Change in volume per atom and distance to the site's neighbours for a set of point defects in crystals that contain tellurium

The table below lists the calculated change in volume per atom and distance to the site's neighbours of 7 point defects in crystals that contain tellurium. All values were obtained with PBE in the unnamed code.

| crystal | crystal structure | defect | change in volume (%) | mean distance to neighbours (Å) |
|---|---|---|---|---|
| Cd2Hg3Te3Se2 | Cm | P-doped, cell of 30 atoms | -1.25 | 2.5236 |
| CdCu2GeTe4 | C2 | P-doped, +0.75% biaxial strain in the (110) plane, cell of 40 atoms | -1.16 | 2.3721 |
| ZnCdTe2 | R3m | 14.3% Al | -0.27 | 2.6780 |
| PdTe2 | Pa-3 | 12.5% Br | -0.19 | 2.9152 |
| Cd6TeSe5 | P3m1 | Ga-doped, cell of 36 atoms | -0.08 | 2.5695 |
| CdSnTe3 | R3m | Sb-doped, cell of 35 atoms | 0.10 | 3.1223 |
| Mg4Te3S | P3m1 | Bi-doped, cell of 32 atoms | 0.50 | 2.8658 |

When the crystals are compared pairwise, the one with the larger change in volume per atom mostly has the larger distance to the site's neighbours too. Against this trend, P-doped CdCu2GeTe4 has a larger change in volume per atom than P-doped Cd2Hg3Te3Se2 (-1.16 % versus -1.25 %), and still the distance to the site's neighbours of P-doped CdCu2GeTe4 is smaller: 2.3721 Å against 2.5236 Å. The largest distance to the site's neighbours in the table belongs to Sb-doped CdSnTe3, at 3.1223 Å, and the smallest to P-doped CdCu2GeTe4, at 2.3721 Å.